**Computed maximum zone-centre phonon frequency without LO shift, volume per atom and elastic constant C13 of crystals that contain gallium**

I ran PET-OMat-S calculations in UPET for 10 crystals that contain gallium, and the table gives the resulting maximum zone-centre phonon frequency without LO shift, volume per atom and elastic constant C13. Unlike the other columns, the mean atomic mass is taken from the formula rather than from any calculation.

| crystal | structure | max. phonon at Γ, no LO shift (cm⁻¹) | mean atomic mass (u) | volume per atom (Å³) | C13 (GPa) |
|---|---|---|---|---|---|
| GaFe2Co3 | P4/mmm | 284 | 59.70 | 11.7 | 148.36 |
| Zn4GaNi5 | P4/m | 245 | 62.47 | 12.1 | 139.50 |
| Sc4GaN5 | I4/m | 553 | 31.96 | 11.3 | 112.48 |
| Al4GaCu5 | P4/mmm | 354 | 49.54 | 13.4 | 105.86 |
| GaAg3Pd3Sb | R3m | 174 | 104.29 | 17.3 | 73.66 |
| Ga6InN7 | R-3m | 598 | 45.09 | 10.2 | 69.19 |
| Al3Ga2SbAs4 | R3m | 359 | 64.18 | 24.9 | 29.58 |
| Ga6InSb4As3 | R3m | 242 | 88.93 | 28.3 | 24.10 |
| SrLi2Ga2 | I4/mmm | 330 | 48.19 | 22.4 | 22.01 |
| Ga2BiAs | P3m1 | 221 | 105.84 | 28.7 | 20.01 |

There is a general tendency for the volume per atom to be smaller in crystals whose elastic constant C13 is higher, with some departures. One departure from the trend: Zn4GaNi5 has a higher elastic constant C13 than Ga6InN7 (139.50 GPa versus 69.19 GPa), while its volume per atom is larger (12.1 Å³ versus 10.2 Å³).

Some of the crystals considered exist only on paper, and calculations of this type do not indicate which of them can be made.